Crystals of space group I-4 that contain phosphorus and their calculated elastic constant C33, elastic constant C11 and bulk modulus

This entry collects the elastic constant C33, elastic constant C11 and bulk modulus of 8 crystals of space group I-4 that contain phosphorus. The values are results of PET-MAD-S 1.6 calculations performed with UPET 0.3.1.

| crystal | C33 (GPa) | C11 (GPa) | bulk modulus (GPa) |
|---|---|---|---|
| BPO4 | 166.68 | 148 | 58.30 |
| AlCuSn2P4 | 102.86 | 99 | 70.91 |
| TlCuSn2P4 | 94.77 | 94 | 68.17 |
| Ga5Sb4P | 84.39 | 92 | 53.35 |
| Hf2ZnGeP4 | 74.59 | 81 | 63.95 |
| AlPO4 | 63.06 | 78 | 28.89 |
| GaPO4 | 59.31 | 59 | 26.18 |
| LiZnPSe4 | 40.82 | 46 | 28.04 |

The ranking by elastic constant C11 coincides entirely with the ranking by elastic constant C33.